Calculated minimum direct gap, lattice parameter a and density for crystals with the zinc-blende structure

For 7 crystals with the zinc-blende structure, I give the minimum direct gap, lattice parameter a and density below. These are calculated values, obtained with TM as implemented in VASP. Mean atomic masses come from the chemical formulas and are not part of the computed results.

```
crystal  mean atomic mass (u)  minimum direct gap (eV)  a (Å)  density (g/cm³)
AlP                     28.98                    3.631   5.45              2.4
BP                      20.89                    3.496   4.51              3.0
MgTe                    75.95                    2.792   6.42              3.8
ZnS                     48.72                    2.316   5.37              4.2
AlSb                    74.37                    1.925   6.14              4.3
ZnTe                    96.49                    1.614   6.07              5.8
InP                     72.90                    0.864   5.88              4.8
```

Crystals with a larger minimum direct gap mostly have a lower density, though not in every case. ZnTe and InP do not fit the tendency. With 1.614 eV against 0.864 eV, ZnTe has the larger minimum direct gap, while its density of 5.8 g/cm³ is higher than the 4.8 g/cm³ of InP. The minimum direct gap is largest for AlP and smallest for InP, at 3.631 eV and 0.864 eV respectively.